We computed the density, formation energy and volume per atom of 13 crystals that contain arsenic with SCAN in VASP 6.6.1. The values are listed below. The column with the mean atomic mass contains no calculated values. These follow from the formula of each crystal.

| crystal | structure | density (g/cm³) | formation energy (eV/atom) | volume per atom (Å³) | mean atomic mass (u) |
|---|---|---|---|---|---|
| Al3AsPN | P3m1 | 3.2 | -0.6405 | 17.500 | 33.5 |
| Mg6SbAs3 | R-3m | 3.3 | -0.4977 | 24.438 | 49.2 |
| Al2SbAs | Pmn2_1 | 4.0 | -0.3790 | 25.914 | 62.7 |
| MgGeAs2 | P3m1 | 4.1 | -0.1993 | 25.095 | 61.7 |
| Al4Sb3As | Amm2 | 4.1 | -0.2756 | 27.666 | 68.5 |
| B5SbAs2P2 | Imm2 | 4.7 | -0.0848 | 13.603 | 38.8 |
| AlGa2SbAs2 | P3m1 | 4.9 | -0.2894 | 24.935 | 73.0 |
| Al2In4B2Sb3As5 | Amm2 | 5.3 | -0.0604 | 24.827 | 79.7 |
| Ga3InAs4 | P-4m2 | 5.4 | -0.3451 | 24.034 | 78.0 |
| GaIn2SbAs2 | Imm2 | 5.6 | -0.2721 | 28.310 | 95.2 |
| In3Sb2As | I-4m2 | 5.7 | -0.2079 | 32.442 | 110.5 |
| Nb6As5P | P-62m | 7.7 | -0.7872 | 17.269 | 80.3 |
| Au6SbAsO8 | P23 | 10.8 | -0.2259 | 14.471 | 94.2 |

Of all entries, Au6SbAsO8 shows the highest density, at 10.8 g/cm³, while Al3AsPN shows the lowest density, at 3.2 g/cm³. Looking down the table, one sees that the mean atomic mass mostly follows the density: crystals with a higher density usually have a higher mean atomic mass. B5SbAs2P2 is an exception to this trend: its density is higher than that of Al2SbAs (4.7 g/cm³ against 4.0 g/cm³), yet its mean atomic mass is lower (38.8 u against 62.7 u). Al2SbAs is less dense than B5SbAs2P2 despite its heavier atoms. The reason is the volume per atom, 25.914 Å³ compared with 13.603 Å³, and because density is mean atomic mass divided by this volume, nothing else is needed to explain it. Not all of these crystals are necessarily possible to make. Calculations like these cannot settle that, and some are known only on paper.